### Crystals of space group P4mm that contain selenium: calculated lattice parameter a and density

The table lists the lattice parameter a and density of 12 crystals of space group P4mm that contain selenium, calculated with LDA in CP2K. The mean atomic mass follows from the formula alone and does not depend on the calculations.

| crystal | a (Å) | mean atomic mass (u) | density (g/cm³) |
|---|---|---|---|
| Cr2SeS | 3.40 | 53.76 | 5.342 |
| Mn2SeS | 3.47 | 55.23 | 5.550 |
| Fe2SeS | 3.55 | 55.68 | 5.683 |
| Co2SeS | 3.53 | 57.22 | 6.083 |
| Cr2TeSe | 3.49 | 77.64 | 6.664 |
| Mn2TeSe | 3.55 | 79.11 | 6.864 |
| Zn4Te3Se | 4.14 | 90.41 | 6.030 |
| Cd8Te2Se3S3 | 3.95 | 92.97 | 6.869 |
| GeSnTeSe | 4.17 | 99.48 | 6.238 |
| Cd3SnTe2Se2 | 4.15 | 108.64 | 7.162 |
| CdSnTeSe | 4.15 | 109.42 | 6.898 |
| SnPb3Se4 | 5.13 | 132.02 | 8.226 |

The largest lattice parameter a in the set belongs to SnPb3Se4, at 5.13 Å, while Cr2SeS has the smallest lattice parameter a, at 3.40 Å. Crystals with a higher mean atomic mass tend to have a larger lattice parameter a as well. The trend does not hold for Cr2TeSe and Fe2SeS. Although the mean atomic mass of Cr2TeSe is higher (77.64 u compared with 55.68 u), its lattice parameter a is smaller, at 3.49 Å against 3.55 Å.